Calculated elastic constant C44 and Young's modulus of crystals that contain titanium

We calculated the elastic constant C44 and Young's modulus of 12 crystals that contain titanium with SevenNet-l3i5 in SevenNet 0.13.0. The results are collected in the table below. The mean atomic mass in the table is not a result of the calculations. It follows directly from the chemical formula.

```
crystal,structure,mean atomic mass (u),C44 (GPa),Young's modulus (GPa)
TiSiO4,R-3m,23,23,70.69
Ti4PC,I-4m2,39,27,112.37
ZrHfTiGeO8,I-4,43,37,114.78
TiMoC,R3m,52,52,167.09
TiNbRu2,P4/mmm,86,56,124.08
Ti3TaCo8,R3m,66,60,178.84
TiMoCN,P4/mmm,42,70,303.60
TiO2,rutile,27,101,260.64
TiTaC2,P4/mmm,63,151,466.74
Ti3C2N,I4/mmm,30,157,408.93
Ti2VCN2,P3m1,31,176,379.31
Hf2TiNb2C5,R3m,65,188,415.59
```

Of all crystals in the table, Hf2TiNb2C5 has the highest elastic constant C44 and TiSiO4 the lowest. The Young's modulus and the elastic constant C44 tend to rise together: a higher Young's modulus usually goes with a higher elastic constant C44. Compare TiTaC2 and Ti2VCN2. TiTaC2 has the higher Young's modulus, 466.74 GPa against 379.31 GPa. Its elastic constant C44, however, is lower: 151 GPa against 176 GPa. If we take the 7 crystals that contain carbon, their average elastic constant C44 is 117 GPa. The remaining crystals average 55 GPa.

Calculations of this kind do not show whether all of these crystals can be made. Some of them exist only on paper.